Crystals of space group I4/mmm: density of states near the Fermi level and volume per atom

The table below lists the density of states near the Fermi level and volume per atom of 17 crystals of space group I4/mmm. All values were calculated with r2SCAN+D3(BJ) using VASP.

```
crystal     DOS within 0.2 eV of the Fermi level (states/eV per atom)  volume per atom (Å³)
InSe                                                             0.06                24.606
Mg2ZnAs2                                                         0.07                22.632
GaSe                                                             0.10                20.056
Sr2CuBr2O2                                                       0.12                19.459
SrGa4                                                            0.18                20.561
WGe2                                                             0.20                14.854
SrIn4                                                            0.21                28.616
SrAl4                                                            0.22                21.748
Sn2CS2                                                           0.26                17.979
AuCl                                                             0.30                21.159
Hf3Te2                                                           0.39                24.501
Br                                                               0.42                28.485
Si2Sn                                                            0.44                18.982
CuF                                                              0.45                11.441
I                                                                0.48                38.470
BiI2                                                             0.55                34.781
WAs2                                                             0.68                18.136
```

The volume per atom of I, 38.470 Å³, is the largest in the table, while that of CuF, 11.441 Å³, is the smallest. For these crystals the volume per atom does not follow the density of states near the Fermi level in any clear way. Consider SrAl4 21.748 Å³, SrGa4 20.561 Å³, SrIn4 28.616 Å³. One element is replaced by the next one down the same group, yet the volume per atom shows no steady trend along the way.